The table below gives the mean nearest-neighbour distance, band gap and lattice parameter b of 7 crystals of space group Pmmm that contain bromine, all calculated with LDA in VASP.

```json
[
  {"crystal": "Cs4BrCl3", "mean nearest-neighbour distance (Å)": 3.45, "band gap (eV)": 4.6, "b (Å)": 5.6967},
  {"crystal": "Rb4BrCl3", "mean nearest-neighbour distance (Å)": 3.29, "band gap (eV)": 4.5, "b (Å)": 5.4369},
  {"crystal": "RbPbI2Br", "mean nearest-neighbour distance (Å)": 3.21, "band gap (eV)": 1.8, "b (Å)": 5.6833},
  {"crystal": "K4BrCl3", "mean nearest-neighbour distance (Å)": 3.16, "band gap (eV)": 4.4, "b (Å)": 5.2316},
  {"crystal": "KPbIBrCl", "mean nearest-neighbour distance (Å)": 3.09, "band gap (eV)": 0.9, "b (Å)": 5.7798},
  {"crystal": "Na4BrCl3", "mean nearest-neighbour distance (Å)": 2.83, "band gap (eV)": 3.3, "b (Å)": 5.1623},
  {"crystal": "Cu2SeBr2", "mean nearest-neighbour distance (Å)": 2.32, "band gap (eV)": 0.0, "b (Å)": 3.8198}
]
```

Crystals with a larger mean nearest-neighbour distance mostly have a larger band gap as well, though not without exceptions. Compare RbPbI2Br with K4BrCl3: mean nearest-neighbour distance 3.21 Å against 3.16 Å, band gap 1.8 eV against 4.4 eV. The mean nearest-neighbour distance of RbPbI2Br is larger, and still its band gap is smaller. Down one group, with the rest of the formula fixed, the band gap rises at each step: Na4BrCl3 3.3 eV, K4BrCl3 4.4 eV, Rb4BrCl3 4.5 eV, Cs4BrCl3 4.6 eV.